## Computed band gaps across crystals of space group R3

We ran HSEsol calculations in VASP for 14 crystals of space group R3, and the table shows the resulting band gaps. Structure relaxation was done in an earlier step, using PBEsol. The mean atomic mass is not a calculated result. It follows directly from the formula.

| crystal | band gap (eV) | mean atomic mass (u) |
|---|---|---|
| Al2GaInO6 | 4.877 | 33.45 |
| NaTi2BiO6 | 3.856 | 42.37 |
| TiZnBi2O6 | 3.945 | 62.72 |
| ZrCdAu6Se6 | 1.119 | 132.81 |
| Y2ScInO6 | 5.395 | 43.36 |
| MgTi2GeO6 | 2.514 | 28.87 |
| ZnPbBi2O6 | 2.763 | 78.65 |
| NaNb2HO6 | 4.232 | 30.58 |
| NaNb2AgO6 | 3.267 | 41.27 |
| YSc3O6 | 6.024 | 31.98 |
| KNaNb2O6 | 3.500 | 34.39 |
| YScO3 | 6.081 | 36.37 |
| LaAlO3 | 5.465 | 42.78 |
| ZnGeBi2O6 | 4.247 | 65.20 |

The largest band gap in this set belongs to YScO3 (6.081 eV). The smallest belongs to ZrCdAu6Se6 (1.119 eV). The band gap does not follow the mean atomic mass in any obvious pattern within this set. Grouping the rows helps here: the crystals that contain yttrium, 3 in all, have a mean band gap of 5.833 eV, and the others have a mean of 3.617 eV.